### Results for films with (001) faces that contain germanium: electron affinity, minimum direct gap and ionisation energy

We calculated the electron affinity, minimum direct gap and ionisation energy of 10 films with (001) faces that contain germanium with PBE, using VASP, and collect the results here. Before these calculations, all structures had been relaxed with PBEsol.

| crystal | crystal structure | film | electron affinity (eV) | minimum direct gap (eV) | ionisation energy (eV) |
|---|---|---|---|---|---|
| Ge(001) | P4_32_12 | 10.5 Å, H-capped | 3.87 | 1.34 | 5.053 |
| SiGe(001) | C2/c | 5.6 Å, H-capped | 3.15 | 2.16 | 5.283 |
| Ge3Sn3S4O8(001) | – | 8 Å, S at the surface | 5.70 | 0.85 | 6.217 |
| MgGeO3(001) | C2/c | 10.2 Å | 3.82 | 2.52 | 6.281 |
| SiGeN2O(001) | P2_1 | 14.4 Å | 3.69 | 3.03 | 6.473 |
| Al2Ge2O7(001) | C2/c | 4.6 Å | 3.29 | 3.32 | 6.596 |
| Al4GeO8(001) | C2/m | 15.1 Å | 4.56 | 2.05 | 6.615 |
| Ge2SnO6(001) | C2/c | 10.6 Å | 5.96 | 1.26 | 7.196 |
| GeSnO4(001) | – | 8 Å, O at the surface | 6.25 | 1.02 | 7.258 |
| ZrGeO4(001) | I4_1/a | 10.5 Å | 3.56 | 3.98 | 7.484 |

- In this table, ZrGeO4(001) has the largest minimum direct gap, at 3.98 eV, and Ge3Sn3S4O8(001) the smallest, at 0.85 eV.
- Crystals with a larger minimum direct gap mostly have a smaller electron affinity, though the trend is not strict.
- The trend does not hold for SiGeN2O(001) and SiGe(001). With 3.03 eV against 2.16 eV, SiGeN2O(001) has the larger minimum direct gap, and still its electron affinity, at 3.69 eV, is larger than that of SiGe(001), at 3.15 eV.